The lattice parameter c and Fermi velocity of 6 crystals of the NiAs type were calculated with TM, using VASP 6.6.1, and are collected in the table.

\begin{tabular}{lrr}
\hline
crystal & c (Å) & mean Fermi velocity (×10⁵ m/s) \\
\hline
TiSn & 6.9038 & 2.812 \\
TiGe & 6.4626 & 3.347 \\
TiSi & 8.2832 & 5.093 \\
PtAs & 5.4393 & 6.307 \\
PtSn & 5.4367 & 10.026 \\
AuSn & 5.5311 & 11.464 \\
\hline
\end{tabular}

There is a general tendency for the Fermi velocity to decrease as the lattice parameter c increases. TiSi and TiSn go against this: TiSi has the larger lattice parameter c (8.2832 Å against 6.9038 Å), yet its Fermi velocity is higher (5.093 ×10⁵ m/s against 2.812 ×10⁵ m/s). Compare PtAs and AuSn: the lattice parameter c is 5.4393 Å and 5.5311 Å, practically the same, but the Fermi velocity is 6.307 ×10⁵ m/s and 11.464 ×10⁵ m/s.